Calculated band gap, density, mean nearest-neighbour distance and effective electron mass for crystals that contain niobium

This table covers 19 crystals that contain niobium. Its columns hold the band gap, density, mean nearest-neighbour distance and effective electron mass, which we obtain from PBE calculations in VASP 6.6.1.

```
crystal,structure,band gap (eV),density (g/cm³),mean nearest-neighbour distance (Å),electron mass (mₑ)
Nb2WO8,Cmmm,1.118,6.205,1.919,0.367
AgNbO3,R-3,2.257,5.936,2.014,1.734
ScNbO4,Pc,2.586,4.910,1.996,2.097
YNbCd2O6,Cc,2.607,5.433,2.063,0.630
Y2TaNbO8,P1,2.862,6.578,2.034,1.793
Nb3Al3N8,Pm,1.711,4.085,1.907,1.064
TaNbAg2O6,R-3,1.520,7.828,2.095,0.459
LuNbO4,P2/c,3.396,7.722,1.967,2.442
NbInO4,Cmc2_1,2.436,5.552,1.951,0.692
KLi2Ta2Nb2AgO12,R3,2.421,6.023,1.988,2.702
TaNbSb2O10,P1,2.086,6.563,1.935,0.681
NbAsO4,Pmn2_1,2.857,3.742,1.842,1.696
NbAlCd2S6,R3,1.051,4.103,2.414,0.330
NbInGe2O6,Amm2,2.360,5.047,1.935,0.827
NbInO4,P2/c,3.126,6.032,1.968,1.127
LaScNb2O8,C2,3.293,5.428,1.962,1.443
Na2NbSbO6,P4/mmm,0.794,4.761,2.143,0.245
KNaTaNbO6,R3,2.271,5.543,2.081,0.598
BaNb2P2O11,R-3m,2.071,3.838,1.745,0.756
```

The band gap and the effective electron mass mostly go up together in this table. Compare YNbCd2O6 and AgNbO3. The band gap of YNbCd2O6 is larger, 2.607 eV against 2.257 eV, but its effective electron mass is smaller: 0.630 mₑ against 1.734 mₑ. Compare also NbInO4 (P2/c) and KLi2Ta2Nb2AgO12: the band gap is 3.126 eV for NbInO4 (P2/c) and 2.421 eV for KLi2Ta2Nb2AgO12, so NbInO4 (P2/c) has the larger band gap. The effective electron mass, however, is smaller for NbInO4 (P2/c) (1.127 mₑ) than for KLi2Ta2Nb2AgO12 (2.702 mₑ). A similar band gap does not guarantee a similar effective electron mass: NbInO4 (Cmc2_1) and KLi2Ta2Nb2AgO12 give 2.436 eV and 2.421 eV, but 0.692 mₑ and 2.702 mₑ. The effective electron mass is largest for KLi2Ta2Nb2AgO12 and smallest for Na2NbSbO6: 2.702 mₑ against 0.245 mₑ.